**Computed effective hole mass and formation energy for crystals that contain iridium**

Calculations with r2SCAN in the unnamed plane-wave code yield the effective hole mass and formation energy of the 6 crystals that contain iridium in the table.

```
crystal            structure  hole mass (mₑ)  formation energy (eV/atom)
IrSnSe                P2_1/c           0.345                       −0.46
HfMnIrGe               F-43m           0.282                       −0.40
ZrMnIrGe               F-43m           0.312                       −0.37
TiMnIrGe               F-43m           0.340                       −0.52
Zr3Mn3Ir3Si2Ge          Imm2           0.365                       −0.47
TaIrGe          half-Heusler           0.642                       −0.70
```

No crystal in the table exceeds the effective hole mass of TaIrGe (0.642 mₑ), and none falls below that of HfMnIrGe (0.282 mₑ). On the whole, the effective hole mass falls as the formation energy rises, though not in every case. A counterexample is IrSnSe, whose formation energy of −0.46 eV/atom is higher than the −0.52 eV/atom of TiMnIrGe, while its effective hole mass, 0.345 mₑ, is larger than the 0.340 mₑ found for TiMnIrGe. Along the series TiMnIrGe 0.340 mₑ, ZrMnIrGe 0.312 mₑ, HfMnIrGe 0.282 mₑ, in which one element moves down its group, the effective hole mass falls at every step.